Using PET-MAD-S 1.6 as implemented in UPET, we obtain the mean nearest-neighbour distance and density of 11 crystals that contain germanium, shown in the table. Unlike the other columns, the mean atomic mass comes directly from the formula rather than from the calculations.

| crystal | structure | mean nearest-neighbour distance (Å) | mean atomic mass (u) | density (g/cm³) |
|---|---|---|---|---|
| GeP3 | R-3m | 2.28 | 41.4 | 3.8 |
| SiGe | P6_3mc | 2.40 | 50.4 | 3.9 |
| SiGe | C2/m | 2.38 | 50.4 | 3.9 |
| Si6Ge3Sn2C | P1 | 2.23 | 53.0 | 4.3 |
| Ge9Pb | R3m | 2.49 | 86.1 | 5.8 |
| Cu2GePbSe4 | I-4 | 2.50 | 90.4 | 5.9 |
| VPdGe | P4/nmm | 2.56 | 76.7 | 8.6 |
| Hf3GeO8 | Pmmm | 2.01 | 61.3 | 8.6 |
| Ta2W2Si5Ge3 | Pm | 2.64 | 90.7 | 10.4 |
| WSiGe | Cmcm | 2.63 | 94.9 | 11.1 |
| TaPtGe | P4/nmm | 2.59 | 149.6 | 14.7 |

- With 2.64 Å, Ta2W2Si5Ge3 tops the table in mean nearest-neighbour distance, and Hf3GeO8 comes last with 2.01 Å.
- In most cases, the crystal with the higher mean atomic mass also has the larger mean nearest-neighbour distance.
- Hf3GeO8 departs from this trend: its mean atomic mass is higher than that of SiGe (P6_3mc) (61.3 u against 50.4 u), yet its mean nearest-neighbour distance is smaller (2.01 Å against 2.40 Å).